In this example, UPET and PET-OMat-S were used to calculate the volume per atom and density for 13 crystals that contain aluminium, and the results are collected in the table below. Only the mean atomic mass is not calculated here. It is simply derived from the formula of each crystal.

| crystal | volume per atom (Å³) | mean atomic mass (u) | density (g/cm³) |
|---|---|---|---|
| AlGa2In3Sb6 (C2) | 33.218 | 103.5 | 5.172 |
| AlGa3Sb2P2 (Cm) | 25.221 | 67.7 | 4.457 |
| TiAlW4 (Cmmm) | 16.000 | 135.0 | 14.015 |
| AlGaW6 (Pm-3) | 15.656 | 150.0 | 15.906 |
| Al2B3P5 (Cm) | 15.030 | 24.1 | 2.666 |
| LaAlNi4 (P-6m2) | 14.943 | 66.8 | 7.420 |
| Ti4Al4NiCu3 (Pm) | 14.546 | 45.7 | 5.220 |
| TiAlNi (Amm2) | 14.021 | 44.5 | 5.272 |
| Al4PtRh2Ru (P4mm) | 13.782 | 76.2 | 9.186 |
| AlNi4Ge3 (Im-3m) | 12.656 | 60.0 | 7.867 |
| GaAlN2 (P-6m2) | 10.745 | 31.2 | 4.818 |
| BeAl2C2 (P-3m1) | 9.957 | 17.4 | 2.902 |
| Al2B3N5 (R3m) | 7.787 | 15.6 | 3.336 |

The largest volume per atom belongs to AlGa2In3Sb6, at 33.218 Å³. At the other end sits Al2B3N5, whose volume per atom of 7.787 Å³ is the smallest in the table. One trend stands out: when the mean atomic mass is higher, the volume per atom is in most cases larger too. Looking closely, Al4PtRh2Ru and Al2B3P5 do not fit the pattern. The mean atomic mass is 76.2 u for Al4PtRh2Ru and 24.1 u for Al2B3P5, while the volume per atom is 13.782 Å³ for Al4PtRh2Ru and 15.030 Å³ for Al2B3P5, so the volume per atom of Al4PtRh2Ru is smaller. Another counterexample comes from AlGaW6 and AlGa2In3Sb6. If you look at the mean atomic mass, AlGaW6 has the higher value (150.0 u against 103.5 u). Now look at the volume per atom. Here AlGaW6 has 15.656 Å³ and AlGa2In3Sb6 has 33.218 Å³, so the volume per atom of AlGaW6 is smaller than that of AlGa2In3Sb6. Two crystals, AlGa3Sb2P2 and LaAlNi4, have nearly equal mean atomic mass (67.7 u, 66.8 u). Their volume per atom, on the other hand, is clearly different: 25.221 Å³ compared with 14.943 Å³. Here is another way to group the data. Taking only the 4 crystals that contain gallium, the mean volume per atom is 21.210 Å³. All the others give 13.191 Å³.

Remember that some of these crystals exist only on paper, and calculations of this kind do not show whether all of them can be made.